Below are the calculated maximum shift of a host atom and outward shift of the neighbours of 7 point defects in crystals that contain tellurium. All values were obtained with bond-order in LAMMPS.

```
crystal	crystal structure	defect	max. shift of a host atom (Å)	mean outward shift of neighbours (Å)
Zn2CdTe3	P3m1	Cd vacancy, cell of 23 atoms	0.20	-0.12
Cd3Te2Se	I-4m2	Cd vacancy (next to 4 Te), cell of 29 atoms	0.03	0.00
Cd2TeSe	R3m	Cd-on-Te antisite, cell of 28 atoms	0.23	0.08
CdTe	wurtzite	Cd vacancy, cell of 35 atoms	0.06	0.06
ZnTe	P6_3mc	Zn vacancy (site 2 of 2), cell of 31 atoms	0.18	-0.14
ZnCd3Te4	Amm2	Zn vacancy, cell of 31 atoms	0.20	0.15
ZnCdTe2	R3m	Cd vacancy, cell of 27 atoms	0.26	-0.14
```

In these data, the maximum shift of a host atom gives no clear indication of the outward shift of the neighbours. For the 4 crystals that contain zinc, the mean maximum shift of a host atom is 0.21 Å. For the remaining crystals it is 0.11 Å. The maximum shift of a host atom ranges from 0.03 Å for the Cd vacancy in Cd3Te2Se to 0.26 Å for the Cd vacancy in ZnCdTe2.